The following values of the density and formation energy refer to 8 crystals of space group R-3m and were obtained from PET-MAD-S 1.6 calculations performed with UPET.

\begin{tabular}{lrr}
\hline
crystal & density (g/cm³) & formation energy (eV/atom) \\
\hline
NaTlF2 & 6.7 & -2.3720 \\
YSc2Ga2N5 & 5.8 & -1.3105 \\
Pb2TeS & 7.7 & -0.5899 \\
Hf2Al4C5 & 6.7 & -0.5741 \\
Na3Au3Sb2 & 7.5 & -0.4211 \\
PtRh & 17.0 & -0.0555 \\
AgAu3Se2 & 11.4 & 0.0819 \\
V3Bi2 & 9.8 & 0.1212 \\
\hline
\end{tabular}

- For most pairs of crystals in the table, the one with the higher density also has the higher formation energy.
- One departure from this pattern concerns PtRh and V3Bi2. The density of PtRh is higher (17.0 g/cm³ against 9.8 g/cm³), while its formation energy is lower (-0.0555 eV/atom against 0.1212 eV/atom).
- With 0.1212 eV/atom, V3Bi2 shows the highest formation energy of the set, while NaTlF2, with -2.3720 eV/atom, shows the lowest.